For 11 crystals of space group P4/mmm that contain iodine, we worked out the density, mean nearest-neighbour distance and maximum zone-centre phonon frequency without LO shift. The method was PET-MAD-S 1.6, and the program was UPET. The table shows the values.

```
crystal    density (g/cm³)  mean nearest-neighbour distance (Å)  max. phonon at Γ, no LO shift (cm⁻¹)
Cd2SbI                 6.8                               3.0646                                 132.8
Cs2LiGaI6              4.6                               3.0600                                 209.2
NaCuICl                4.3                               2.7723                                 195.5
ScSb2S4I               3.6                               2.6921                                 279.7
NaInICl                3.6                               3.1038                                 173.1
LaSc2S4I               3.2                               2.6169                                 300.2
Cs2AuSbI6              5.2                               3.1868                                 122.2
Cs2LiAlI6              4.4                               3.0340                                 333.8
Ba2NaTlI6              3.5                               3.5966                                 135.8
Tl2IBr                 7.2                               3.5536                                  89.7
CsGeI2Cl               4.4                               3.0417                                  83.4
```

In most cases, a higher maximum zone-centre phonon frequency without LO shift goes with a smaller mean nearest-neighbour distance. There may be exceptions. Compare Ba2NaTlI6 with CsGeI2Cl. The maximum zone-centre phonon frequency without LO shift is higher for Ba2NaTlI6 (135.8 cm⁻¹) than for CsGeI2Cl (83.4 cm⁻¹). But the mean nearest-neighbour distance of Ba2NaTlI6 (3.5966 Å) is larger than that of CsGeI2Cl (3.0417 Å). One more exception is Cs2LiAlI6 compared with ScSb2S4I. Its maximum zone-centre phonon frequency without LO shift is higher, 333.8 cm⁻¹ against 279.7 cm⁻¹. Its mean nearest-neighbour distance is larger, 3.0340 Å against 2.6921 Å. Of all the crystals, Cs2LiAlI6 has the highest maximum zone-centre phonon frequency without LO shift (333.8 cm⁻¹). CsGeI2Cl has the lowest maximum zone-centre phonon frequency without LO shift (83.4 cm⁻¹). Calculations of this kind do not tell us if each crystal can be made. Some of these crystals are only known on paper.